**Crystals of three elements: density of states near the Fermi level, net spin moment per atom and degree of spin polarisation near the Fermi level**

Calculations with vdW-DF-cx in SIESTA 5.4.2 gave the density of states near the Fermi level, net spin moment per atom and degree of spin polarisation near the Fermi level listed here for 10 crystals of three elements. All calculations use crystal structures relaxed previously with PBE.

```
crystal    structure  DOS within 0.2 eV of the Fermi level (states/eV per atom)  net moment per atom (μB)  degree of spin polarisation (%)
Mn3Ru3Ge2       Amm2                                                        1.0                     0.920                                8
Mn3Ni3Ge2       Amm2                                                        1.0                     0.790                                9
Cr3Fe3Sn2      P-6m2                                                        0.7                     0.873                               17
BaMnSb2       I4/mmm                                                        0.8                     1.046                               17
SrRuO3        I4/mcm                                                        0.6                     0.316                               19
Ta3Mn3Sb2       Pmm2                                                        0.7                     0.682                               28
LaCrGe3     P6_3/mmc                                                        0.4                     0.268                               38
AlCoCu2         Cmmm                                                        0.7                     0.340                               47
Co2Cu2Ag         R3m                                                        1.0                     0.648                               68
BaVS3       P6_3/mmc                                                        0.7                     0.144                               82
```

Crystals with a larger net spin moment per atom mostly have a lower degree of spin polarisation near the Fermi level. Co2Cu2Ag and SrRuO3 go against this tendency. The net spin moment per atom of Co2Cu2Ag is larger (0.648 μB against 0.316 μB), yet its degree of spin polarisation near the Fermi level is higher: 68 % against 19 %. Of the crystals, 4 contain manganese. Their mean net spin moment per atom is 0.860 μB, compared with 0.431 μB for the remainder.